We calculate the maximum gap near the Fermi level and maximum atomic spin moment of 7 point defects in crystals that contain selenium with HSE06, using VASP, and collect the results below. Before these runs, PBE+D3(BJ) relaxes each crystal structure.

```
crystal    crystal structure                                                                defect  max. gap near the Fermi level (eV)  max. spin moment of an atom (μB)
Al2TeSe                  R3m                                     Li interstitial, cell of 29 atoms                               1.381                               0.0
BiSbTe2Se                R3m                  Sb vacancy (next to 3 Se and 3 Te), cell of 29 atoms                               0.512                               0.1
SnSeS                   P3m1                                             P-doped, cell of 36 atoms                               0.616                               0.2
MoSeS                  P-6m2                                            Cl-doped, cell of 24 atoms                               0.718                               0.2
Mo2SeS3                 Pmm2                                            Cl-doped, cell of 24 atoms                               0.519                               0.3
WSe2                P6_3/mmc  Cl-doped, +4.5% biaxial strain in the (0001) plane, cell of 24 atoms                               0.357                               0.4
GaInSe2                  R3m                                            Co-doped, cell of 28 atoms                               0.903                               2.3
```

The maximum gap near the Fermi level gives no useful indication of the maximum atomic spin moment here. The maximum gap near the Fermi level ranges from 0.357 eV for Cl-doped WSe2 up to 1.381 eV for the Li interstitial in Al2TeSe.